Calculations with PBE in Quantum ESPRESSO provided the mean nearest-neighbour distance and effective electron mass for the 10 crystals of space group Amm2 that contain oxygen in the following table.

\begin{tabular}{lrr}
\hline
crystal & mean nearest-neighbour distance (Å) & electron mass (mₑ) \\
\hline
RbLiTa2O6 & 2.0233 & 0.520 \\
BaCaTi2O6 & 2.0216 & 0.827 \\
Li8SiGeO8 & 1.8207 & 0.657 \\
Zr3GeO8 & 1.9703 & 0.764 \\
La4Se3S2O2 & 2.5658 & 0.427 \\
ZrHf2GeO8 & 1.9683 & 0.730 \\
NaLiTa2O6 & 1.9871 & 0.494 \\
ScNbGe2O6 & 1.9267 & 1.111 \\
Zr3HfO8 & 2.0759 & 0.864 \\
NaLaTi2O6 & 2.0519 & 0.882 \\
\hline
\end{tabular}

The effective electron mass ranges from 0.427 mₑ for La4Se3S2O2 to 1.111 mₑ for ScNbGe2O6. Sorting the entries by mean nearest-neighbour distance gives no recognizable pattern in the effective electron mass.

Averaged over the 3 crystals that contain lithium, the effective electron mass is 0.557 mₑ, compared with 0.801 mₑ for the rest. RbLiTa2O6 and BaCaTi2O6 have nearly the same mean nearest-neighbour distance (2.0233 Å and 2.0216 Å) but clearly different values of effective electron mass (0.520 mₑ and 0.827 mₑ).